## How antimony-doped crystals that contain phosphorus compare in substitution energy and distance to the site's neighbours

For 7 antimony-doped crystals that contain phosphorus, we calculated the substitution energy and distance to the site's neighbours. The calculations used r2SCAN+D3(BJ)-ATM and were carried out in the unnamed code.

```
crystal      crystal structure                      defect  substitution energy (eV)  mean distance to neighbours (Å)
Sn4As3P                  Pm-3m  Sb-doped, cell of 32 atoms                       0.2                             2.85
In6As5P                   P3m1  Sb-doped, cell of 48 atoms                       0.5                             2.75
Ca3Zn2Cu2P4              P-3m1  Sb-doped, cell of 33 atoms                       1.1                             2.50
Ta4As3P                     C2  Sb-doped, cell of 32 atoms                       1.8                             2.70
Cu2AgPS4                Pmn2_1  Sb-doped, cell of 32 atoms                       2.2                             2.54
Cu3PS4                  Pmn2_1  Sb-doped, cell of 32 atoms                       2.3                             2.48
BP                    wurtzite  Sb-doped, cell of 72 atoms                       2.6                             2.15
```

There is a clear tendency here. The distance to the site's neighbours is usually smaller when the substitution energy is higher. Sb-doped Ta4As3P and Sb-doped Ca3Zn2Cu2P4 go against this tendency. Sb-doped Ta4As3P has the higher substitution energy, 1.8 eV against 1.1 eV. Yet its distance to the site's neighbours is larger, 2.70 Å against 2.50 Å. The substitution energy spans a range from 0.2 eV for Sb-doped Sn4As3P to 2.6 eV for Sb-doped BP.

The defects are all neutral. Their energies are given for atoms exchanged with the pure elements.